Calculated density of states near the Fermi level and defect formation energy for point defects in crystals that contain carbon

The numbers below are calculated, not measured: density of states near the Fermi level and defect formation energy for 13 point defects in crystals that contain carbon, obtained with r2SCAN in GPAW.

| crystal | crystal structure | defect | DOS within 0.4 eV of the Fermi level (states/eV per atom) | defect formation energy (eV) |
|---|---|---|---|---|
| Si4GeC3 | Amm2 | Cu interstitial, cell of 33 atoms | 0.132 | 2.9 |
| ZrTa2C3 | P-3m1 | C vacancy (site 3 of 4), cell of 35 atoms | 0.287 | 1.3 |
| Ta2C | CdI2 type | B interstitial, cell of 28 atoms | 0.262 | 0.0 |
| Si4GeSnC4 | P3m1 | C vacancy (site 3 of 4), cell of 29 atoms | 0.104 | 2.8 |
| Si3C | P3m1 | Si vacancy (next to 3 C), cell of 35 atoms | 0.115 | -0.4 |
| HfTa2NbC4 | Cmmm | Ta-on-Nb antisite, cell of 32 atoms | 0.287 | -0.1 |
| W2MoC3 | P-6m2 | C vacancy (next to 3 Mo and 3 W), cell of 23 atoms | 0.282 | 2.8 |
| TiNbAlC | P-6m2 | He interstitial, cell of 33 atoms | 0.325 | 3.1 |
| TiTa3C4 | Cmmm | Ti-on-Ta antisite (site 2 of 2), cell of 32 atoms | 0.300 | -0.9 |
| Si2Ge9C | P3m1 | Ge vacancy (site 2 of 9), cell of 47 atoms | 0.144 | 3.1 |
| Si2Ge3C | P3m1 | Si-on-C antisite, cell of 24 atoms | 0.091 | -2.4 |
| HfC | rock salt | C interstitial, cell of 33 atoms | 0.140 | 4.4 |
| Ta2NbC3 | P-3m1 | C vacancy (next to 6 Ta), cell of 23 atoms | 0.351 | 0.9 |

There is no clear trend linking density of states near the Fermi level and defect formation energy among the entries here. In this set, the C vacancy in Ta2NbC3 has the highest density of states near the Fermi level, 0.351 states/eV per atom, and the Si-on-C antisite in Si2Ge3C the lowest, 0.091 states/eV per atom. Splitting the table helps here: 5 crystals contain silicon, with a mean density of states near the Fermi level of 0.117 states/eV per atom, while the others average 0.279 states/eV per atom.

The defects are neutral, and their energies are for atoms exchanged with the pure elements.